Calculated values of the lattice parameter a and density are presented for 10 crystals with the fcc structure. The calculations were carried out with VASP at the PBEsol+SOC level.

```
crystal	a (Å)	density (g/cm³)
Ir	3.8366	22.61
W	4.0041	19.02
Ta	4.1732	16.54
Pb	4.9354	11.45
Bi	4.9789	11.25
Ag	4.0491	10.79
Mo	3.9661	10.22
Cu	3.5681	9.29
Al	4.0116	2.78
Li	4.3135	0.57
```

The largest lattice parameter a in the table belongs to Bi (4.9789 Å), and the smallest to Cu (3.5681 Å). The data provide no clear evidence of a correlation between the lattice parameter a and the density. The lattice parameter a of W (4.0041 Å) is very close to that of Al (4.0116 Å), whereas their densities are distinctly different, at 19.02 g/cm³ and 2.78 g/cm³ respectively.